For 7 crystals that contain selenium I give here the densities of states at the Fermi level. The values come from my own calculations with PBEsol, run in GPAW. Before these calculations I relaxed the crystal structures with a different method, PBE+D3(BJ). Unlike the other columns, the mean atomic mass comes from the formula and not from any calculation.

```
crystal           mean atomic mass (u)  DOS at the Fermi level (states/eV per atom)
TaMoSe4 (Cm)                      98.8                                         0.54
ReMoSe2S2 (P3m1)                  84.0                                         0.51
NbMoSe2S2 (P3m1)                  68.5                                         0.49
MoSnSe2S2 (P3m1)                  72.8                                         0.27
HfReSe2S2 (P3m1)                  97.8                                         0.59
ReWSe2S2 (P3m1)                   98.7                                         0.52
ReSnSe2S2 (P3m1)                  87.8                                         0.50
```

A higher density of states at the Fermi level mostly goes with a higher mean atomic mass in this table. Compare ReMoSe2S2 and ReSnSe2S2. Although the density of states at the Fermi level of ReMoSe2S2 (0.51 states/eV per atom) is higher than that of ReSnSe2S2 (0.50 states/eV per atom), the mean atomic mass of ReMoSe2S2 (84.0 u) is lower than that of ReSnSe2S2 (87.8 u).

Averaged over the 4 crystals that contain rhenium, the density of states at the Fermi level comes to 0.53 states/eV per atom, against 0.43 states/eV per atom for the rest. The highest density of states at the Fermi level in the table belongs to HfReSe2S2 (0.59 states/eV per atom), the lowest to MoSnSe2S2 (0.27 states/eV per atom).